This table gives calculated values of the layer spacing and mean nearest-neighbour distance for 10 sheets that contain gallium. The calculations used PET-OMAD-S+D3(BJ) as implemented in UPET 0.3.1.

```
crystal	form	layer spacing (Å)	mean nearest-neighbour distance (Å)
ZnGa2S4	2 layers	11.828	2.26
GaInS2	turned 180°, S over a hollow	7.609	2.42
GaInSe2	turned 180°, Se over a hollow	7.837	2.54
GaInTe2	parallel, Te over a hollow	8.242	2.66
LiGaCl4	2 layers	5.628	2.36
GaSe	turned 180°, Se over Se	8.337	2.43
ScGaS3	3 layers	8.659	2.32
GaS	parallel, S over Ga	7.462	2.32
Al2GaInSe6	2 layers	8.440	2.42
GaInTeSe	parallel, Se over a hollow	8.052	2.61
```

No consistent pattern links the mean nearest-neighbour distance to the layer spacing in these data. The largest mean nearest-neighbour distance in the table belongs to GaInTe2 (2.66 Å), the smallest to ZnGa2S4 (2.26 Å).